For 9 crystals of three elements, the mean nearest-neighbour distance and effective electron mass were calculated with rSCAN in VASP 6.6.1 and collected in the table below. Mean atomic masses were taken from the formulas, not from the calculations.

```
crystal,structure,mean atomic mass (u),mean nearest-neighbour distance (Å),electron mass (mₑ)
NaClO3,P2_1/m,21.29,1.67,2.21
V2Si2O7,Fd-3m,24.55,1.82,1.49
KTcO4,I4_1/a,33.35,1.89,2.66
Rb2PdC2,P-3m1,60.28,2.17,0.45
MgZnSe2,P3m1,61.91,2.48,0.16
CaZnSe2,P3m1,65.85,2.55,0.17
HgPt3O6,Cmmm,88.18,2.04,5.45
AlGa2Sb3,I-4m2,88.62,2.66,0.05
SrSn3Te4,Pm-3m,119.27,3.24,0.13
```

At the two ends of the range of mean nearest-neighbour distance stood SrSn3Te4 with 3.24 Å and NaClO3 with 1.67 Å. In most pairs of crystals, the one with the higher mean atomic mass also had the larger mean nearest-neighbour distance. An example that did not follow was HgPt3O6 against MgZnSe2. The mean atomic mass was 88.18 u for HgPt3O6 and 61.91 u for MgZnSe2, yet the mean nearest-neighbour distance of HgPt3O6 (2.04 Å) was smaller than that of MgZnSe2 (2.48 Å).